Here we look at 12 crystals that contain aluminium. For each one, the table gives the minimum direct gap and mean nearest-neighbour distance as calculated with LDA using the unnamed plane-wave code.

```json
[
  {"crystal": "SrHfAl2O6 (I-42m)", "minimum direct gap (eV)": 3.202, "mean nearest-neighbour distance (Å)": 1.9568},
  {"crystal": "Al2AsP (P-4m2)", "minimum direct gap (eV)": 1.322, "mean nearest-neighbour distance (Å)": 2.3817},
  {"crystal": "Al2O3 (R-3c)", "minimum direct gap (eV)": 6.431, "mean nearest-neighbour distance (Å)": 1.8442},
  {"crystal": "AlAs (wurtzite)", "minimum direct gap (eV)": 1.745, "mean nearest-neighbour distance (Å)": 2.4348},
  {"crystal": "AlB3P4 (P-43m)", "minimum direct gap (eV)": 0.865, "mean nearest-neighbour distance (Å)": 2.0360},
  {"crystal": "Al2AsP (P3m1)", "minimum direct gap (eV)": 2.058, "mean nearest-neighbour distance (Å)": 2.3806},
  {"crystal": "GaAlSb2 (Cm)", "minimum direct gap (eV)": 0.399, "mean nearest-neighbour distance (Å)": 2.6240},
  {"crystal": "Al2GaP3 (P3m1)", "minimum direct gap (eV)": 2.035, "mean nearest-neighbour distance (Å)": 2.3450},
  {"crystal": "LuYAl2O6 (I-42m)", "minimum direct gap (eV)": 3.716, "mean nearest-neighbour distance (Å)": 1.9346},
  {"crystal": "LaHfAlPbO6 (F-43m)", "minimum direct gap (eV)": 3.196, "mean nearest-neighbour distance (Å)": 2.0659},
  {"crystal": "BaHfAl2O6 (R32)", "minimum direct gap (eV)": 3.269, "mean nearest-neighbour distance (Å)": 1.9705},
  {"crystal": "GaAlAs2 (Cm)", "minimum direct gap (eV)": 0.967, "mean nearest-neighbour distance (Å)": 2.4270}
]
```

Looking down the column, GaAlSb2 has the largest mean nearest-neighbour distance in the table (2.6240 Å), while Al2O3 has the smallest (1.8442 Å). One trend stands out: when the minimum direct gap is larger, the mean nearest-neighbour distance is in most cases smaller. Looking closely, AlAs and AlB3P4 do not fit the pattern. The minimum direct gap is 1.745 eV for AlAs and 0.865 eV for AlB3P4, while the mean nearest-neighbour distance is 2.4348 Å for AlAs and 2.0360 Å for AlB3P4, so the mean nearest-neighbour distance of AlAs is larger.

One caution: a calculation like this cannot show that all of these crystals can be made, and some of them exist only on paper.